**Calculated band gap, ionisation energy and electron affinity: films with (110) faces**

Calculated band gap, ionisation energy and electron affinity of 10 films with (110) faces are given below. Method: revPBE. Program: SIESTA. The calculations use structures relaxed earlier with PBE.

```
crystal        crystal structure                     film  band gap (eV)  ionisation energy (eV)  electron affinity (eV)
TiSiO4(110)               I4_1md                    4.4 Å          3.313                    7.75                     4.4
TaBiO4(110)             I4_1/amd                    8.0 Å          2.973                    7.14                     4.2
K3Ag2Cl5(110)                  –  11 Å, Ag at the surface          2.541                    6.61                     4.1
Pb2SeS(110)               P4/mmm                    9.2 Å          0.848                    4.32                     3.5
SiC(110)             zinc blende         10.8 Å, H-capped          1.877                    5.04                     3.2
Sc4InN5(110)              I4/mmm                    6.8 Å          1.037                    3.51                     2.5
K3Na2Cl5(110)                  –  11 Å, Na at the surface          4.181                    5.85                     1.7
LaSO(110)                   Cmce                   10.9 Å          1.892                    3.35                     1.5
Ca3BN3(110)               P4/mmm                   12.6 Å          1.009                    2.22                     1.2
KCl(110)                       –   11 Å, K at the surface          4.744                    5.27                     0.5
```

The table shows a tendency toward a larger band gap in crystals with a higher ionisation energy. Against the tendency: ionisation energy 7.14 eV for TaBiO4(110) and 5.27 eV for KCl(110), band gap 2.973 eV and 4.744 eV. The band gap of TaBiO4(110) is thus smaller despite its higher ionisation energy.

A further exception is Pb2SeS(110). Its ionisation energy of 4.32 eV is higher than that of LaSO(110) (3.35 eV), but its band gap of 0.848 eV is smaller than the 1.892 eV of LaSO(110). Mean band gap: 3.822 eV for the 3 crystals that contain chlorine, 1.850 eV for the rest.